Each of the 13 crystals that contain gallium in the table was calculated with PET-OMAD-S in UPET, and the columns give the Debye temperature and mean nearest-neighbour distance that came out.

```
crystal      structure  elastic Debye temperature (K)  mean nearest-neighbour distance (Å)
TiGaN2          P4/mmm                            775                                2.093
Ga2AsN           P-4m2                            425                                2.132
GaBSbP            P3m1                            412                                2.140
GaBAs2           P-4m2                            413                                2.208
Y6AlGaN8          C2/m                            520                                2.312
Al3GaP4          P-43m                            477                                2.364
GaInSeS             Pm                            225                                2.474
GaIr              Pnma                            282                                2.535
Al3Ga2Sb4As         Cm                            272                                2.579
GaInBiAs          Pmm2                            180                                2.608
AlGaAg2Te4         I-4                            184                                2.663
GaAs         NiAs type                            171                                2.668
Ga3In2AuBi6       P3m1                            118                                2.770
```

The mean nearest-neighbour distance spans the range from 2.093 Å for TiGaN2 to 2.770 Å for Ga3In2AuBi6. The mean nearest-neighbour distance and the Debye temperature broadly run against each other here. Where the mean nearest-neighbour distance is larger, the Debye temperature is mostly lower. Compare Al3GaP4 with GaBSbP. Although Al3GaP4 has a larger mean nearest-neighbour distance (2.364 Å versus 2.140 Å), its Debye temperature is higher (477 K versus 412 K).